Computed volume per atom and density across crystals of space group Pmmn

For 18 crystals of space group Pmmn, we calculated volume per atom and density with PET-OMat-S, using UPET. The results are given in the following table. Note on the table: the mean atomic mass follows from the formula and is not an output of the calculations.

\begin{tabular}{lrrr}
\hline
crystal & volume per atom (Å³) & mean atomic mass (u) & density (g/cm³) \\
\hline
InBi & 30.39 & 162 & 8.85 \\
CuPt & 13.91 & 129 & 15.44 \\
InSb & 28.36 & 118 & 6.93 \\
Cu2SnBi & 21.53 & 114 & 8.77 \\
Hf2SiC & 15.75 & 99 & 10.46 \\
InAs & 23.43 & 95 & 6.72 \\
WSiGe & 14.55 & 95 & 10.83 \\
SrLaPd4Ge4 & 20.11 & 94 & 7.78 \\
CoPd & 13.34 & 83 & 10.29 \\
Cu3Ag & 13.34 & 75 & 9.29 \\
Ti3Sn & 18.07 & 66 & 6.03 \\
GaSbP2 & 19.74 & 63 & 5.33 \\
FeNi & 11.23 & 57 & 8.47 \\
MnFeCoNi & 11.47 & 57 & 8.26 \\
AlCu3 & 12.35 & 54 & 7.31 \\
AlNi & 12.52 & 43 & 5.68 \\
GaAlP2 & 16.75 & 40 & 3.93 \\
Li2VAlO4 & 10.17 & 19 & 3.18 \\
\hline
\end{tabular}

At the upper end of the volume per atom column stands InBi with 30.39 Å³. At the lower end stands Li2VAlO4 with 10.17 Å³. The volume per atom and the mean atomic mass tend to rise together: a larger volume per atom usually comes with a higher mean atomic mass. An exception is found in SrLaPd4Ge4 and CuPt. The volume per atom is 20.11 Å³ for SrLaPd4Ge4 and 13.91 Å³ for CuPt, so SrLaPd4Ge4 has the larger volume per atom, while its mean atomic mass, 94 u, is lower than that of CuPt, 129 u. The 3 crystals that contain indium have a mean volume per atom of 27.39 Å³, the others one of 14.99 Å³.